The table lists the density and volume per atom of 19 crystals that contain carbon. All values were calculated with optB88-vdW in VASP 6.6.1.

| crystal | structure | density (g/cm³) | volume per atom (Å³) |
|---|---|---|---|
| W2C | CdI2 type | 16.6 | 12.67 |
| HfTaWC3 | C2/c | 14.1 | 11.35 |
| Hf2CN | Pmmn | 13.1 | 12.11 |
| ZrTa2C3 | P-3m1 | 11.5 | 11.80 |
| PbC5 | P3m1 | 7.5 | 9.82 |
| ZrC | rock salt | 6.5 | 13.09 |
| GeC | P3m1 | 5.6 | 12.48 |
| V3B2C | Amm2 | 5.2 | 9.85 |
| Ti2CN | P4/mmm | 5.1 | 9.84 |
| Ga4SeC2S | I-4 | 5.1 | 16.83 |
| Ti7NbC4 | R3m | 4.9 | 13.43 |
| TiC | rock salt | 4.9 | 10.18 |
| Ti7VC4 | R3m | 4.6 | 13.02 |
| MoSi2C3 | P3m1 | 4.6 | 11.34 |
| Y6Al2C | Fm-3m | 4.4 | 25.01 |
| NbSi2C3 | P3m1 | 4.3 | 11.86 |
| Se2C | Pa-3 | 3.2 | 29.67 |
| SiC | P3m1 | 3.0 | 11.24 |
| Al4C3 | R-3m | 2.9 | 11.61 |

No clear link between density and volume per atom appears here. To get the density, divide the mean atomic mass by the volume per atom. For mass in u and volume in Å³, the result times 1.6605 is in g/cm³. The largest volume per atom here is 29.67 Å³, for Se2C. The smallest is 9.82 Å³, for PbC5.